The table below lists the net spin moment per atom, density of states near the Fermi level and formation energy of 11 crystals that contain cobalt, as calculated with PBE in Quantum ESPRESSO 7.5. Unlike the other columns, the mean atomic mass was not calculated but derived from the formula.

```
crystal              net moment per atom (μB)  mean atomic mass (u)  DOS within 0.2 eV of the Fermi level (states/eV per atom)  formation energy (eV/atom)
SrCo2O3 (Cmmm)                            0.6                 42.25                                                        0.9                     -1.3964
Al2CoPt (P4/mmm)                          0.2                 76.99                                                        0.3                     -0.7356
Al4CoNi2Pt (I4/mmm)                       0.1                 59.92                                                        0.5                     -0.6615
FeCoB2 (I-4m2)                            0.4                 34.10                                                        0.5                     -0.3579
Fe3CoPt4 (C2/m)                           1.6                125.85                                                        0.6                     -0.2224
Al2Co5Pt (R-3m)                           0.9                 67.96                                                        1.0                     -0.2127
Al4Co (R-3m)                              0.1                 33.37                                                        0.5                     -0.1158
Fe2CoNiPd2 (Amm2)                         1.5                 73.69                                                        0.8                     -0.0341
Co3Cu (R-3m)                              1.2                 60.09                                                        1.0                      0.0711
Co2Pd (P6_3/mmc)                          1.4                 74.76                                                        1.2                      0.2016
CoCu3N (R3m)                              0.1                 52.72                                                        0.7                      0.4713
```

For most entries, a larger net spin moment per atom is accompanied by a higher mean atomic mass. This does not hold for Co3Cu and Al2CoPt. The net spin moment per atom of Co3Cu is larger (1.2 μB against 0.2 μB), but its mean atomic mass is lower (60.09 u against 76.99 u). Similarly, the tendency is not reproduced in the comparison of FeCoB2 with Al4CoNi2Pt. Of the two, FeCoB2 has the larger net spin moment per atom (0.4 μB, compared with 0.1 μB for Al4CoNi2Pt), while its mean atomic mass (34.10 u) is lower than that of Al4CoNi2Pt (59.92 u). Averaged over the 4 crystals that contain aluminium, the net spin moment per atom is 0.3 μB, and averaged over the others, 1.0 μB.